For 7 crystals that contain yttrium, volume per atom and density of states near the Fermi level were calculated with RPBE, using SIESTA. The table gives the results. Mean atomic mass is a property of the formula, not a result of these runs.

```
crystal,structure,mean atomic mass (u),volume per atom (Å³),DOS within 0.2 eV of the Fermi level (states/eV per atom)
YMoSi,P4/nmm,70.98,19.84,0.843
LiY6Ag,P-6m2,81.03,29.79,1.619
Y6ZnAg,P-6m2,88.34,28.25,1.228
Y6MgAg,P-6m2,83.20,29.97,1.464
YTiSi,P4/nmm,54.95,21.07,1.047
YFeSi,P4/nmm,57.61,18.10,0.968
CaY6Ag,P-6m2,85.17,32.19,1.993
```

As a rule, where the volume per atom is larger, the density of states near the Fermi level is higher too. Against the trend, YMoSi has a larger volume per atom than YFeSi, 19.84 Å³ against 18.10 Å³, and a density of states near the Fermi level that is lower, 0.843 states/eV per atom against 0.968 states/eV per atom. Mean density of states near the Fermi level: 0.953 states/eV per atom for the 3 crystals that contain silicon, 1.576 states/eV per atom for the others.

With RPBE, densities usually come out slightly low, since volumes come out slightly larger than measured.